## Crystals that contain scandium: mean nearest-neighbour distance, density and formation energy

We calculated the mean nearest-neighbour distance, density and formation energy of 17 crystals that contain scandium with SevenNet-l3i5, using SevenNet, and collect the values below. The mean atomic mass is not a result of the calculations. It follows directly from the formula.

```
crystal              mean nearest-neighbour distance (Å)  mean atomic mass (u)  density (g/cm³)  formation energy (eV/atom)
Sc2TaNbRu4 (P4/mmm)                                2.758                 96.01            9.843                      −0.581
ScTaPb2Se6 (Fm-3m)                                 2.773                111.41            6.737                      −0.651
Sc6NiTe2 (P-62m)                                   2.857                 64.85            4.934                      −0.700
ScAuGe (P6_3mc)                                    2.701                104.85            9.113                      −0.731
Sc3GaN4 (Cmmm)                                     2.226                 32.58            4.822                      −1.457
YSc4GaN6 (P2/m)                                    2.238                 35.21            4.937                      −1.544
ScAlIn2O6 (P4/mmm)                                 2.043                 39.76            5.559                      −1.787
ScZr2AgO6 (I-42m)                                  2.176                 43.13            5.518                      −2.679
ScAl2GaO6 (R3)                                     1.915                 26.46            4.513                      −2.806
Sc2AlGaO6 (R3)                                     1.973                 28.26            4.402                      −2.932
Sr3ScNbO7 (I4mm)                                   2.142                 42.73            4.809                      −2.974
LuScAl2O6 (P3m1)                                   1.911                 36.99            5.154                      −3.107
Sr2ScTaO6 (Amm2)                                   2.128                 49.71            6.018                      −3.140
BaSrScTaO6 (F-43m)                                 2.200                 54.69            6.476                      −3.184
Ba2ScTaO6 (Fm-3m)                                  2.215                 59.66            6.883                      −3.188
LuScSi2O7 (C2/c)                                   1.734                 35.28            4.772                      −3.214
Y2ScAlO6 (R-3)                                     2.008                 34.57            4.914                      −3.357
```

In most pairs of crystals, the one with the higher density also has the higher mean atomic mass. An exception appears between YSc4GaN6 (density 4.937 g/cm³, mean atomic mass 35.21 u) and Sr3ScNbO7 (density 4.809 g/cm³, mean atomic mass 42.73 u). The density is higher for YSc4GaN6, but its mean atomic mass is lower. ScAlIn2O6 and Sc6NiTe2 do not follow the tendency either. ScAlIn2O6 reaches the higher density of the two (5.559 g/cm³ against 4.934 g/cm³), yet its mean atomic mass (39.76 u) is lower than that of Sc6NiTe2 (64.85 u). A volume per atom of 21.8 Å³ for Sc6NiTe2, against 11.9 Å³ for ScAlIn2O6, explains why Sc6NiTe2 is the less dense crystal even though its atoms are heavier. At the top of the density range stands Sc2TaNbRu4 with 9.843 g/cm³. At the bottom stands Sc2AlGaO6 with 4.402 g/cm³.